Heat capacity at 300 K and mean nearest-neighbour distance of crystals that contain indium

So what's in the table: 11 crystals that contain indium, with heat capacity at 300 K and mean nearest-neighbour distance for each, worked out using PET-OMAD-S in UPET.

```
crystal     structure  isobaric heat capacity at 300 K (J/(K·mol of atoms))  mean nearest-neighbour distance (Å)
AlIn3Sb4        P-43m                                                  23.9                               2.7347
ScInN2            R3m                                                  19.2                               2.1043
InAs         wurtzite                                                  23.9                               2.6365
La3InN          Pm-3m                                                  24.3                               2.7590
YInCu2        Heusler                                                  24.9                               2.8312
InBSbN            R3m                                                  19.6                               1.8811
GaIn2Sb2P       I-4m2                                                  23.7                               2.6169
Zr3InN4         Pm-3m                                                  20.5                               2.2945
Ga2InP3          P3m1                                                  22.3                               2.3831
ScInSi2O7          C2                                                  17.1                               1.7194
In2Cu3RhO6       C2/m                                                  19.9                               1.8996
```

YInCu2 has the largest mean nearest-neighbour distance here, 2.8312 Å. At the other end is ScInSi2O7, with 1.7194 Å. In most cases, a crystal with a higher heat capacity at 300 K also has a larger mean nearest-neighbour distance. It doesn't hold for InBSbN compared with ScInN2. Its heat capacity at 300 K is higher (19.6 J/(K·mol of atoms) against 19.2 J/(K·mol of atoms)), yet its mean nearest-neighbour distance, at 1.8811 Å, is smaller than that of ScInN2, at 2.1043 Å.